This table covers 6 crystals of space group Ibam that contain oxygen. It shows volume per atom, formation energy and band gap on the k-point mesh. These were computed with PBE+U, using VASP 6.6.1. Zero stands for any gap under 0.1 eV.

```
crystal     volume per atom (Å³)  formation energy (eV/atom)  gap on the k-point mesh (eV)
Cs2FeAg3O4                  20.4                       −0.94                          0.42
K2Tl3FeO4                   28.2                       −1.14                          0.93
Cs2FeO2                     24.6                       −1.35                          1.00
Cs2MnO2                     24.9                       −1.55                          1.09
K2MnO2                      18.4                       −1.64                          1.40
Cs2Li3CoO4                  15.3                       −1.78                          1.56
```

The band gap on the k-point mesh ranges from 0.42 eV for Cs2FeAg3O4 to 1.56 eV for Cs2Li3CoO4. In this table, band gap on the k-point mesh and formation energy give opposite orders of crystals, without exception.